Calculated density and volume per atom for crystals of two elements

For 9 crystals of two elements, the density and volume per atom given here come from revPBE calculations run in VASP.

| crystal | structure | density (g/cm³) | volume per atom (Å³) |
|---|---|---|---|
| InSb | zinc blende | 5.23 | 37.54 |
| TiAl3 | I4/mmm | 3.31 | 16.17 |
| Rb3Ba | I4/mmm | 1.81 | 90.34 |
| Cd2C | antifluorite | 7.46 | 17.58 |
| NaCl | wurtzite | 1.50 | 32.34 |
| Rb3Sr | Cu3Au type | 1.62 | 88.28 |
| AgCl | CsCl type | 5.59 | 21.29 |
| AlRu | CsCl type | 7.75 | 13.71 |
| InAs | wurtzite | 5.19 | 30.35 |

The density of AlRu, 7.75 g/cm³, is the highest density listed, while that of NaCl, 1.50 g/cm³, is the lowest density. As a rule, though not strictly, the density falls as the volume per atom rises in this table. Compare InSb with TiAl3: the volume per atom is 37.54 Å³ against 16.17 Å³, while the density is 5.23 g/cm³ against 3.31 g/cm³, so the density of InSb is higher despite its larger volume per atom. Despite its larger volume per atom, InSb has the higher density. The reason is the mean atomic mass: 118.29 u for InSb against 32.20 u for TiAl3. Density is that mass divided by the volume per atom.